Calculations with LDA in GPAW gave the density of states near the Fermi level and maximum atomic spin moment of the 8 point defects in crystals that contain molybdenum shown below. The crystal structures were relaxed beforehand with PBE+D3(BJ).

```
crystal    crystal structure                            defect  DOS within 0.4 eV of the Fermi level (states/eV per atom)  max. spin moment of an atom (μB)
ZrMoS4                 P-6m2         V-doped, cell of 24 atoms                                                        0.3                             0.622
VW2MoS8                 P3m1                          12.5% Sb                                                        0.3                             0.050
NbMoS4                 P-6m2        Cr-doped, cell of 24 atoms                                                        0.3                             0.000
VMoSe2S2               P-6m2                            25% Cl                                                        0.3                             0.001
VMoS4                  P-6m2  V interstitial, cell of 25 atoms                                                        0.4                             0.820
TaMoSe2S2              P-6m2        Fe-doped, cell of 24 atoms                                                        0.5                             0.872
TiMoTeS3                P3m1                          8.33% Sb                                                        0.6                             0.000
TiMoTe2S2              P-6m2                            25% Nb                                                        0.7                             0.001
```

Crystals that contain vanadium, 3 in number, show a mean density of states near the Fermi level of 0.3 states/eV per atom, while the others show 0.5 states/eV per atom. No clear relation between maximum atomic spin moment and density of states near the Fermi level is apparent in this table.